### Calculated surface energy and mean nearest-neighbour distance of films with (010) faces

The following table contains the surface energy and mean nearest-neighbour distance of 11 films with (010) faces. All values are calculated, using PET-OMat-S in UPET.

```
crystal,crystal structure,film,surface energy (J/m²),mean nearest-neighbour distance (Å)
Ga3In2As3P2(010),Imm2,4.1 Å,0.445,2.4294
AlGa2As3(010),Imm2,12.1 Å,0.556,2.4701
Al2InAs3(010),Imm2,18.7 Å,0.686,2.4981
FeSe2(010),Pnnm,8.7 Å,0.830,2.3090
CaAl2O4(010),P2_1/m,3.8 Å,0.837,1.9359
NiAs2(010),Pnnm,11.5 Å,0.907,2.3427
SiO2(010),Cc,8.8 Å,1.732,1.5816
Hf3P2(010),Pnma,3.6 Å,1.815,2.5251
TaNbW2Si8(010),Cmm2,8.0 Å,2.053,2.5525
Fe6Co5Ni(010),Cmmm,11.9 Å,2.278,2.4215
CoNiSi2(010),Pmc2_1,17.2 Å,2.890,2.2664
```

The highest surface energy in the table belongs to CoNiSi2(010), at 2.890 J/m². The lowest belongs to Ga3In2As3P2(010), at 0.445 J/m². No clear relation between the surface energy and the mean nearest-neighbour distance is apparent in this table.